The following table gathers the net spin moment per atom and density of states near the Fermi level of 7 films that contain iron. All values come from calculations with PBE, carried out in Quantum ESPRESSO. Before these calculations were made, the crystal structures had been relaxed with a different method, PBEsol.

```
crystal,crystal structure,film,net moment per atom (μB),DOS within 0.2 eV of the Fermi level (states/eV per atom)
FeCo(110),–,"10 Å, Fe at the surface",2.2,0.616
FeRh(110),–,"10 Å, Fe at the surface",2.1,0.820
Fe2Ni3(100),–,"7 Å, Fe at the surface",1.5,1.028
FePdRu6(0001),–,"8 Å, Pd at the surface",0.1,1.087
FeNi3Pt(100),–,"7 Å, Pt at the surface",1.0,1.102
Fe3Ni(111),–,"8 Å, Fe at the surface",2.1,1.146
Fe3Pt(111),Cu3Au type,8.5 Å,2.2,1.163
```

In this table, the density of states near the Fermi level and the net spin moment per atom show no clear relation to each other. The 3 crystals that contain nickel have a mean density of states near the Fermi level of 1.092 states/eV per atom, while the remaining ones average 0.921 states/eV per atom.